Calculated density, volume per atom and formation energy of crystals of space group I-4

What follows is a table of 10 crystals of space group I-4 with their density, volume per atom and formation energy, each value calculated with SevenNet-l3i5 in SevenNet.

```
crystal     density (g/cm³)  volume per atom (Å³)  formation energy (eV/atom)
SiO2                  1.997                  16.7                       -2.80
Si9C                  2.400                  18.3                        0.10
Sc2CdS4               2.791                  28.1                       -1.34
Mg4NbAlO8             3.147                  13.0                       -2.65
ZnGa2S4               3.659                  21.6                       -0.74
LiSiBSe4              3.792                  22.6                       -0.52
AlGaIn2N4             5.913                  13.4                       -0.43
LiLaZrHfO6            6.261                  13.6                       -3.16
ZrHfSiGeO8            6.659                  10.4                       -2.80
CdHg4Te4Se            7.009                  35.6                       -0.23
```

Sorting the table by volume per atom does not bring the density into any recognisable order. The density of a crystal equals its mean atomic mass divided by its volume per atom. When the mass is given in u and the volume in Å³, multiplying by 1.6605 yields g/cm³. The density ranges from 1.997 g/cm³ for SiO2 up to 7.009 g/cm³ for CdHg4Te4Se.